## Computed values of elastic constant C12 and transverse speed of sound for crystals that contain oxygen

The following table contains calculated elastic constant C12 and transverse speed of sound for 7 crystals that contain oxygen. The calculations used PBE+D3 as implemented in SIESTA. Values of the mean atomic mass were not calculated but follow from the composition stated in the formula.

```
crystal    structure  C12 (GPa)  transverse speed of sound (km/s)  mean atomic mass (u)
Ba2ZnHgO4     P4/mmm      50.77                             1.564                  75.6
LiAuO         I4/mmm      89.33                             1.628                  73.3
Zn3CdO4         P3m1      87.16                             2.246                  46.6
ZnO         wurtzite     142.80                             2.390                  40.7
CdSnO3           R32     136.88                             2.684                  55.8
LiBiO3          R-3c      71.29                             2.782                  52.8
GeO2        P4_2/mnm     147.90                             4.232                  34.9
```

Crystals with a higher elastic constant C12 generally have a lower mean atomic mass. LiAuO and LiBiO3 are one exception. LiAuO has the higher elastic constant C12 of the two, 89.33 GPa compared with 71.29 GPa, while its mean atomic mass, 73.3 u, is higher than that of LiBiO3, 52.8 u. GeO2 has the highest elastic constant C12 in the table, 147.90 GPa. The lowest value, 50.77 GPa, belongs to Ba2ZnHgO4.